### Table of formation energies for crystals of space group R3m that contain carbon

The following table gathers 9 crystals of space group R3m that contain carbon, together with their formation energies as calculated at the PBE level in Quantum ESPRESSO 7.5. Keep in mind that the mean atomic mass needs no calculation at all: the formula alone determines it.

```
crystal     formation energy (eV/atom)  mean atomic mass (u)
Ta5Nb3C8                       -0.6444                  80.0
TaNbSiC                        -0.4256                  78.5
ZrWMoC2                        -0.1964                  79.0
CrMoCN                         -0.1177                  43.5
Nb2Si3C5                       -0.0201                  33.0
Al4SnC2                         0.0767                  35.8
TiW2Si2C5                       0.0917                  53.2
HfSi6Ge3C4                      0.0927                  43.8
GeSnC8                          1.1088                  28.7
```

Of all the crystals here, GeSnC8 has the highest formation energy (1.1088 eV/atom), while Ta5Nb3C8 has the lowest (-0.6444 eV/atom). There is a general tendency in the table for the mean atomic mass to decrease as the formation energy increases.

Contrary to this tendency, HfSi6Ge3C4 has a higher formation energy than Nb2Si3C5 (0.0927 eV/atom against -0.0201 eV/atom), while its mean atomic mass is higher (43.8 u against 33.0 u). A mean formation energy of -0.3634 eV/atom is found for the 3 crystals that contain niobium, against 0.1760 eV/atom for all the others.

These results do not establish that every crystal listed can be made, and some of them exist only on paper.